**Films with (0001) faces: work function, surface energy and mean nearest-neighbour distance**

The table below lists the work function, surface energy and mean nearest-neighbour distance of 10 films with (0001) faces, as calculated with LDA in VASP 6.6.1.

| crystal | crystal structure | film | work function (eV) | surface energy (J/m²) | mean nearest-neighbour distance (Å) |
|---|---|---|---|---|---|
| Pb(0001) | hcp | 8.8 Å | 4.4 | 0.5 | 3.41 |
| La3Sc(0001) | P6_3/mmc | 14.2 Å | 3.5 | 1.0 | 3.37 |
| Ti(0001) | hcp | 6.8 Å | 4.7 | 2.3 | 2.73 |
| Ti3Pb(0001) | P6_3/mmc | 4.7 Å | 4.4 | 1.6 | 2.70 |
| Te(0001) | P3_221 | 4.0 Å | 4.3 | 0.7 | 2.59 |
| TaSi(0001) | P6_3/mmc | 19.7 Å | 4.8 | 1.6 | 2.44 |
| AlCoW(0001) | P3_112 | 4.3 Å | 4.8 | 2.1 | 2.43 |
| Ni(0001) | hcp | 12.1 Å | 5.5 | 2.4 | 2.41 |
| Fe3Ge(0001) | P6_3/mmc | 4.0 Å | 5.1 | 2.0 | 2.39 |
| GaP(0001) | R-3m | 18.9 Å | 4.8 | 1.7 | 2.29 |

A larger mean nearest-neighbour distance is usually accompanied by a smaller work function in this table. Not every pair follows the trend. Ti(0001), whose mean nearest-neighbour distance is larger than that of Te(0001) (2.73 Å versus 2.59 Å), has a work function of 4.7 eV, which is larger than the 4.3 eV found for Te(0001). Similarly, whereas Ni(0001) has a larger mean nearest-neighbour distance than GaP(0001) (2.41 Å and 2.29 Å respectively), the work function of Ni(0001) is larger than that of GaP(0001), with values of 5.5 eV and 4.8 eV. Among the crystals in the table, Pb(0001) has the largest mean nearest-neighbour distance, at 3.41 Å, while GaP(0001) has the smallest, at 2.29 Å. A similar mean nearest-neighbour distance does not imply a similar work function: Pb(0001) and La3Sc(0001) have mean nearest-neighbour distances of 3.41 Å and 3.37 Å but work functions of 4.4 eV and 3.5 eV.